**Volume per atom, transverse speed of sound and Young's modulus in crystals that contain tantalum, calculated values**

The table lists volume per atom, transverse speed of sound and Young's modulus for 7 crystals that contain tantalum. All values were calculated with EAM in LAMMPS 22 Jul 2025.

```
crystal	structure	volume per atom (Å³)	transverse speed of sound (km/s)	Young's modulus (GPa)
TaPt5	C2/m	15.540	1.299	99
TiTaCo2	P4/mmm	14.030	2.099	123
Ta2CoMo	Heusler	15.822	1.923	137
Ta3Mo	Fm-3m	17.280	2.234	204
TiTa2W3	P2/m	16.757	2.486	256
TaW2Mo	Cmm2	16.255	2.706	314
TaW2Mo	P4/mmm	16.284	2.734	319
```

Young's modulus ranges from 99 GPa for TaPt5 to 319 GPa for TaW2Mo (P4/mmm). A higher Young's modulus mostly goes with a higher transverse speed of sound in this table. Compare Ta2CoMo with TiTaCo2. Ta2CoMo has the higher Young's modulus (137 GPa against 123 GPa), but its transverse speed of sound is lower (1.923 km/s against 2.099 km/s). Crystals that contain tungsten number 3. On average their Young's modulus is 296 GPa. For the remaining crystals it is 141 GPa.